Films with (110) faces that contain oxygen: band gap, ionisation energy, electron affinity and surface energy

Listed below are 11 films with (110) faces that contain oxygen with their band gap, ionisation energy, electron affinity and surface energy, as computed with PBE in SIESTA.

```
crystal        crystal structure    film  band gap (eV)  ionisation energy (eV)  electron affinity (eV)  surface energy (J/m²)
HfTiO4(110)             I4_1/amd   7.2 Å          2.995                     7.3                    4.30                    0.9
HfSiO4(110)                F-43m   8.7 Å          0.909                     5.7                    4.81                    1.6
HfSnO4(110)                 C2/m  11.3 Å          2.049                     7.1                    5.02                    0.8
ZrO2(110)               I4_1/amd   5.7 Å          3.821                     6.6                    2.76                    1.3
ZnBeO2(110)                I-42d   4.6 Å          2.827                     6.1                    3.25                    1.5
Ta2O5(110)                  Cmmm   7.4 Å          2.653                     6.6                    3.92                    0.6
Ba2YTaO6(110)              Fm-3m   9.0 Å          2.454                     4.9                    2.47                    1.4
SiGeO4(110)               C222_1   5.1 Å          4.213                     8.4                    4.19                    0.5
Sc2Si2O7(110)               C2/m   5.1 Å          3.576                     6.8                    3.23                    1.0
SiO2(110)                    I-4   6.3 Å          3.535                     8.2                    4.67                    1.6
TiO2(110)               I4_1/amd   4.0 Å          1.805                     5.7                    3.94                    1.5
```

The band gap ranges from 0.909 eV for HfSiO4(110) to 4.213 eV for SiGeO4(110). In general, the band gap is larger where the ionisation energy is higher. HfTiO4(110) and ZrO2(110) are one exception. HfTiO4(110) has the higher ionisation energy of the two, 7.3 eV compared with 6.6 eV, while its band gap, 2.995 eV, is smaller than that of ZrO2(110), 3.821 eV. In addition, HfSnO4(110) has a higher ionisation energy than ZnBeO2(110) (7.1 eV and 6.1 eV, respectively) but a smaller band gap (2.049 eV and 2.827 eV, respectively), which constitutes a further exception. The 3 crystals that contain hafnium have a mean band gap of 1.984 eV, the others a mean of 3.111 eV.